**Calculated density of states near the Fermi level, elastic constant C12 and volume per atom of crystals that contain tungsten**

This exercise uses 9 crystals that contain tungsten. Their density of states near the Fermi level, elastic constant C12 and volume per atom come from calculations with rev-vdW-DF2 in CP2K 2026.2.

```
crystal   structure  DOS within 0.2 eV of the Fermi level (states/eV per atom)  C12 (GPa)  volume per atom (Å³)
TaWTe4        P-6m2                                                        0.5      35.06                 27.28
TaWSe2S2      P-6m2                                                        0.4      49.76                 20.13
TaWS4         P-6m2                                                        0.4      63.44                 18.75
WAs2         I4/mcm                                                        0.6      69.66                 17.17
TaW2Mo        F-43m                                                        0.4     174.96                 16.22
TaNbW2        F-43m                                                        0.7     180.00                 16.72
WC         wurtzite                                                        0.2     188.38                 12.50
WN         wurtzite                                                        0.7     247.31                 11.70
WO2          rutile                                                        0.3     338.04                 11.04
```

- Sort the crystals by elastic constant C12. The volume per atom then mostly falls. So a higher elastic constant C12 tends to mean a smaller volume per atom.
- The trend fails for TaNbW2 and TaW2Mo. Their elastic constant C12 values are 180.00 GPa and 174.96 GPa. Their volume per atom values are 16.72 Å³ and 16.22 Å³. The volume per atom of TaNbW2 is larger, although its elastic constant C12 is higher.
- Take the 5 crystals that contain tantalum. Their elastic constant C12 is 100.64 GPa on average. The remaining crystals average 210.85 GPa.
- WO2 has the highest elastic constant C12 in the table, 338.04 GPa. The lowest elastic constant C12 belongs to TaWTe4, with 35.06 GPa.